Band gap and mean nearest-neighbour distance in a set of crystals that contain tellurium

This table reports calculated band gap and mean nearest-neighbour distance for 18 crystals that contain tellurium. The calculations were made with r2SCAN in the unnamed code.

| crystal | band gap (eV) | mean nearest-neighbour distance (Å) |
|---|---|---|
| Hg3Te2Se (Imm2) | 0.000 | 2.7372 |
| Th2BiPTe2 (P-4m2) | 0.000 | 3.1798 |
| BaMo3Te3 (P6_3/m) | 0.000 | 2.8653 |
| BeSnPb2Te4 (P2/m) | 0.000 | 2.9477 |
| KInTe2 (I4/mcm) | 1.364 | 3.0481 |
| Sc2GeTe4 (I-4m2) | 0.473 | 2.9062 |
| LaScTe (P4/nmm) | 0.000 | 3.1341 |
| Ga2Ag2TeSe3 (C2) | 0.804 | 2.5076 |
| HfTe2 (Fd-3m) | 0.000 | 2.8971 |
| MoTeO6 (P4/mbm) | 0.572 | 1.8942 |
| Zn5Te3S2 (R3m) | 0.789 | 2.4585 |
| LiCuHgPbTe4 (I-4) | 0.000 | 2.6676 |
| Cd4TeS3 (R-3m) | 0.000 | 2.7752 |
| ZnHg5Te6 (I222) | 0.000 | 2.7397 |
| Sc2AsTe (R-3m) | 0.000 | 2.7772 |
| InPb4Te5 (I4/mmm) | 0.000 | 3.2239 |
| MgPb3Te2Se2 (R3m) | 0.836 | 3.0365 |
| Sn2TeS (P4/mmm) | 0.000 | 3.0625 |

In this table, the band gap and the mean nearest-neighbour distance show no clear relation to each other. At 3.2239 Å, the mean nearest-neighbour distance of InPb4Te5 is the largest in the set. The smallest mean nearest-neighbour distance belongs to MoTeO6, with 1.8942 Å.